For 6 point defects in crystals that contain aluminium, I calculated the maximum atomic spin moment and maximum gap near the Fermi level with PBEsol in GPAW, and the results are in the table below.

```
crystal    crystal structure                             defect  max. spin moment of an atom (μB)  max. gap near the Fermi level (eV)
AlBN2                     Pm       Al vacancy, cell of 31 atoms                             0.107                               1.063
Al2TeSe                    –  Cl-doped, sheet, cell of 36 atoms                             0.028                               1.211
AlS                        –  Cd-doped, sheet, cell of 36 atoms                             0.090                               1.451
AlCuCl4                P-42c         Sn-doped, cell of 24 atoms                             0.125                               2.475
Sc2AlInO6                 R3         Ce-doped, cell of 40 atoms                             0.710                               3.505
ScAl3O6                   R3         Zr-doped, cell of 40 atoms                             0.421                               5.021
```

On the whole, the maximum atomic spin moment rises with the maximum gap near the Fermi level in this table. Cl-doped Al2TeSe and the Al vacancy in AlBN2 go the other way. The maximum gap near the Fermi level is 1.211 eV for Cl-doped Al2TeSe and 1.063 eV for the Al vacancy in AlBN2, so larger for Cl-doped Al2TeSe, but the maximum atomic spin moment of Cl-doped Al2TeSe is smaller, 0.028 μB against 0.107 μB. Ce-doped Sc2AlInO6 has the largest maximum atomic spin moment in the table, at 0.710 μB, and Cl-doped Al2TeSe the smallest, at 0.028 μB.